This table holds calculated values of the density, formation energy and volume per atom for 14 crystals that contain hafnium, obtained with r2SCAN in the unnamed code.

| crystal | structure | density (g/cm³) | formation energy (eV/atom) | volume per atom (Å³) |
|---|---|---|---|---|
| Hf4N3 | I4/mmm | 13.55 | -1.620 | 13.2 |
| Hf4CN3 | Cmmm | 13.48 | -1.749 | 11.8 |
| Hf6C5N | C2/m | 12.83 | -1.316 | 12.4 |
| HfNbWC3 | P3m1 | 12.05 | -0.576 | 11.3 |
| HfRhP | half-Heusler | 9.94 | -1.111 | 17.4 |
| HfNb2C | P6_3/mmc | 9.67 | -0.378 | 16.2 |
| Zr2HfN3 | Cm | 9.36 | -1.891 | 11.9 |
| HfTi2N3 | P-3m1 | 8.55 | -1.903 | 10.2 |
| HfTiV2Zn12 | I4/mmm | 8.02 | -0.138 | 14.4 |
| ZrHfTi4N6 | C2/m | 7.33 | -1.901 | 10.3 |
| HfZn3AlGa2 | P1 | 7.24 | -0.184 | 17.7 |
| HfTiTe4 | P-4m2 | 7.06 | -0.494 | 28.9 |
| HfTiSi2 | P4/mmm | 6.55 | -0.500 | 17.9 |
| ZrHfTi2O8 | Pmmm | 5.88 | -3.460 | 11.6 |

Crystals with a larger volume per atom tend to have a higher formation energy as well, though the relation is not strict. HfTiSi2 and HfTiV2Zn12 go against this tendency: HfTiSi2 has the larger volume per atom (17.9 Å³ against 14.4 Å³), yet its formation energy is lower (-0.500 eV/atom against -0.138 eV/atom).